## The band gaps of crystals that contain bismuth from calculation

For 8 crystals that contain bismuth, the table gives the band gaps as calculated with rSCAN in VASP. Structural relaxation was carried out beforehand with rVV10. The mean atomic mass is not computed but derived from the chemical formula. Not all of these crystals are necessarily accessible in practice. Some exist only on paper, and the calculations do not settle this.

| crystal | structure | band gap (eV) | mean atomic mass (u) |
|---|---|---|---|
| AuBiNCl | R3m | 0.0 | 113.85 |
| AuBiPCl | R3m | 0.0 | 118.09 |
| Au2Bi2PNCl2 | R3m | 0.0 | 115.97 |
| SnBiSbSe4 | R3m | 0.3 | 109.33 |
| GeBi3SbSe7 | P3m1 | 0.4 | 114.51 |
| SnBiSbTe4 | R3m | 0.4 | 137.12 |
| GeBi3SbTe7 | P3m1 | 0.5 | 142.88 |
| GeBi3SbS7 | P3m1 | 0.7 | 87.15 |

In the series GeBi3SbS7 0.7 eV, GeBi3SbSe7 0.4 eV, GeBi3SbTe7 0.5 eV, one element moves down its group, but the band gap does not change in one direction throughout. No clear relation between mean atomic mass and band gap appears in these data. For the 3 crystals that contain chlorine, the mean band gap is 0.0 eV, compared with 0.5 eV for the rest.